Computed values of maximum atomic spin moment and work function for films with (110) faces

Calculated values of the maximum atomic spin moment and work function are given below for 9 films with (110) faces. They were obtained with PBEsol, using VASP 6.6.1. The crystal structures had been relaxed beforehand with PBE.

```
crystal         crystal structure                     film  max. spin moment of an atom (μB)  work function (eV)
Fe3Ni2(110)                I4/mmm                    7.1 Å                              2.95               4.590
BeFeNi2(110)               P4/mmm                    7.2 Å                              2.93               4.864
FeCo(110)               CsCl type                   10.0 Å                              2.88               4.931
Al2Fe3Ru3(110)                  –   8 Å, Ru at the surface                              2.32               4.818
Co(110)                       fcc                   20.0 Å                              1.84               4.499
Ni2AuIr(110)                 Pmmm                    4.3 Å                              0.81               5.325
CoSi(110)               CsCl type                   17.7 Å                              0.59               4.909
Li2TiAg3(110)                   –  13 Å, Ti at the surface                              0.46               4.108
Al2CoRh(110)               P4/mmm                    6.2 Å                              0.27               4.872
```

Within this set of crystals, the maximum atomic spin moment shows no evident dependence on the work function. The comparison of BeFeNi2(110) with CoSi(110) is instructive. With a work function of 4.864 eV and 4.909 eV, respectively, the two are almost alike in this respect, but their maximum atomic spin moments of 2.93 μB and 0.59 μB are clearly distinct. The values of the maximum atomic spin moment extend from 0.27 μB, obtained for Al2CoRh(110), up to 2.95 μB, obtained for Fe3Ni2(110).